### Distance to the site's neighbours and substitution energy of molybdenum-doped crystals

For 14 molybdenum-doped crystals, the distance to the site's neighbours and substitution energy were calculated with SevenNet-0 in SevenNet 0.13.0, and the results are collected in the table.

| crystal | crystal structure | defect | mean distance to neighbours (Å) | substitution energy (eV) |
|---|---|---|---|---|
| CrAl2Fe | P4/mmm | Mo-doped, cell of 32 atoms | 2.7944 | −0.230 |
| Ir3W | P6_3/mmc | Mo-doped, cell of 24 atoms | 2.7591 | −0.015 |
| ReW6 | C2/m | Mo-doped, cell of 28 atoms | 2.7492 | 0.342 |
| WTe2 | – | Mo-doped, sheet, cell of 36 atoms | 2.7349 | −0.539 |
| MgTe | wurtzite | Mo-doped, cell of 48 atoms | 2.7202 | 3.313 |
| TiCo3 | Cu3Au type | Mo-doped, cell of 32 atoms | 2.5268 | 1.119 |
| NiSi2 | fluorite | Mo-doped, cell of 48 atoms | 2.5122 | 0.537 |
| ZnS | P6_3mc | Mo-doped, cell of 48 atoms | 2.3865 | 2.314 |
| Zr2Hf2C3N | R-3m | Mo-doped, cell of 32 atoms | 2.3028 | 2.935 |
| TaNb5N6 | Cm | Mo-doped, cell of 36 atoms | 2.2516 | 1.985 |
| HfTa2C3 | I4/mmm | Mo-doped, cell of 30 atoms | 2.2403 | 2.318 |
| TiNbCN | R3m | Mo-doped, cell of 28 atoms | 2.2203 | 2.564 |
| Ti2N | I4_1/amd | Mo-doped, cell of 30 atoms | 2.1439 | 1.121 |
| TiN | rock salt | Mo-doped, cell of 32 atoms | 2.1390 | 3.304 |

The distance to the site's neighbours and the substitution energy broadly move in opposite directions: where the distance to the site's neighbours is larger, the substitution energy is mostly lower. One counterexample is Mo-doped MgTe, whose distance to the site's neighbours of 2.7202 Å is larger than that of Mo-doped Ti2N (2.1439 Å), although its substitution energy, 3.313 eV, is higher than the 1.121 eV of Mo-doped Ti2N. The substitution energy ranges from −0.539 eV for Mo-doped WTe2 to 3.313 eV for Mo-doped MgTe.

Each defect is neutral, and its energy is given for exchange of atoms with the pure elements.